# Crystals of space group R3: density and mean nearest-neighbour distance

This memo covers 17 crystals of space group R3. Their density and mean nearest-neighbour distance were calculated with CP2K 2026.2 using PBEsol, and the results are tabulated below.

| crystal | density (g/cm³) | mean nearest-neighbour distance (Å) |
|---|---|---|
| ScAl2InS6 | 3.488 | 2.4466 |
| YSc3O6 | 4.242 | 2.0955 |
| Mg2TiGeO6 | 4.299 | 1.9141 |
| Li2SbAsO6 | 4.695 | 1.9317 |
| Mg2GeSnSe6 | 4.902 | 2.6275 |
| MgZnGe2O6 | 5.406 | 1.9215 |
| Mg2HfTiO6 | 5.653 | 1.9675 |
| AlGa3O6 | 5.764 | 1.9188 |
| CaCdSn2O6 | 5.915 | 2.1215 |
| Cr3MoSi4 | 6.029 | 2.3332 |
| WGe3Pb3O12 | 6.108 | 1.8719 |
| ScGaIn2O6 | 6.180 | 2.0520 |
| La5YO9 | 6.501 | 2.3660 |
| Lu2YScO6 | 6.877 | 2.1433 |
| GaIn3O6 | 6.980 | 2.0598 |
| La5LuO9 | 7.141 | 2.3436 |
| Ni3PtSi4 | 8.308 | 2.3622 |

In this table there is no clear relationship between mean nearest-neighbour distance and density. Although the mean nearest-neighbour distance of Cr3MoSi4 (2.3332 Å) is close to that of Ni3PtSi4 (2.3622 Å), their densities differ markedly: 6.029 g/cm³ against 8.308 g/cm³.